### The elastic constant C13 and effective hole mass of crystals of space group P6_3mc

We calculate the elastic constant C13 and effective hole mass of 10 crystals of space group P6_3mc with PBEsol, using the unnamed plane-wave code, and collect the values in the table below.

```
crystal   C13 (GPa)  hole mass (mₑ)
TiSiC2       129.93             0.7
HfSiC2       125.47             0.4
YAlCO        105.51             0.6
YGaCO         98.81             0.5
ScAuC         96.05             0.7
YInCO         83.77             0.5
SiC           58.33             0.6
SnC           55.54             0.2
CaGaAsO       35.09             0.2
Zn3HgTe4      27.60             0.1
```

On the whole, the elastic constant C13 rises with the effective hole mass, with some exceptions. The tendency does not hold for SiC and HfSiC2. With 0.6 mₑ against 0.4 mₑ, SiC has the larger effective hole mass, yet its elastic constant C13 is lower: 58.33 GPa against 125.47 GPa.